### Calculated distance to the site's neighbours and change in volume per atom of point defects in crystals that contain boron

The values below are distance to the site's neighbours and change in volume per atom of 8 point defects in crystals that contain boron, computed with revTPSS as implemented in VASP.

\begin{tabular}{lrrrr}
\hline
crystal & crystal structure & defect & mean distance to neighbours (Å) & change in volume (\%) \\
\hline
MnB2 & P6/mmm & V-doped, cell of 24 atoms & 2.2638 & 0.4 \\
FeB4 & Pnnm & Mo-doped, cell of 40 atoms & 2.2153 & 2.6 \\
Ru2B3 & P6\_3/mmc & 16.7\% Ga & 2.2067 & 9.8 \\
W3MoB8 & P3m1 & 12.5\% O & 2.0955 & 12.3 \\
B13C2 & R-3m & Se-doped, cell of 30 atoms & 1.8609 & 3.6 \\
ScBO3 & R-3c & Ge-doped, cell of 40 atoms & 1.8319 & 2.1 \\
AlBN2 & C222 & C-doped, +3\% biaxial strain in the (110) plane, cell of 32 atoms & 1.6954 & 0.8 \\
CaPtB2O6 & R-3 & 25\% Si & 1.6463 & 3.1 \\
\hline
\end{tabular}

Sorting by change in volume per atom gives no clear order in distance to the site's neighbours.